### Calculated mean nearest-neighbour distance and formation energy for crystals that contain arsenic

The mean nearest-neighbour distance and formation energy shown for the following 16 crystals that contain arsenic were obtained by calculation, with optB88-vdW as the method and VASP as the code. Unlike the other columns, the mean atomic mass is taken from the formula, not calculated.

```
crystal        structure  mean atomic mass (u)  mean nearest-neighbour distance (Å)  formation energy (eV/atom)
Ca2AuAs          Heusler                 88.01                               3.1246                      -1.107
Ta2AsP                Pc                116.95                               2.5684                      -0.690
AlBAsN              Amm2                 31.68                               1.6753                      -0.625
ScGaAs2             R-3m                 66.13                               2.7261                      -0.554
Al2InAsN2           P3m1                 45.29                               2.0771                      -0.462
AlGaSbAs      I2_12_12_1                 73.35                               2.5423                      -0.308
GaBAsN              Amm2                 42.37                               1.6865                      -0.287
Ga2InAs2P           P3m1                 72.51                               2.4934                      -0.270
GaIn2As2P           P3m1                 80.03                               2.5264                      -0.243
MnAs                Pnma                 64.93                               2.3585                      -0.239
In3SbAs2            Imm2                102.68                               2.7042                      -0.156
Ga2In2Sb3As           Pm                101.16                               2.6400                      -0.133
InBAsN              Amm2                 53.64                               1.7380                      -0.110
Fe3As              Pm-3n                 60.61                               2.3738                       0.002
GaB2As2P            P3m1                 45.36                               2.1378                       0.032
MnAs         zinc blende                 64.93                               2.4269                       0.211
```

Across these entries, the mean nearest-neighbour distance and the formation energy vary without an evident pattern between them. The formation energy ranges from -1.107 eV/atom for Ca2AuAs to 0.211 eV/atom for MnAs (zinc blende). Consider AlBAsN -0.625 eV/atom, GaBAsN -0.287 eV/atom, InBAsN -0.110 eV/atom. Here a single element moves down its group, and each step gives a higher value of the formation energy.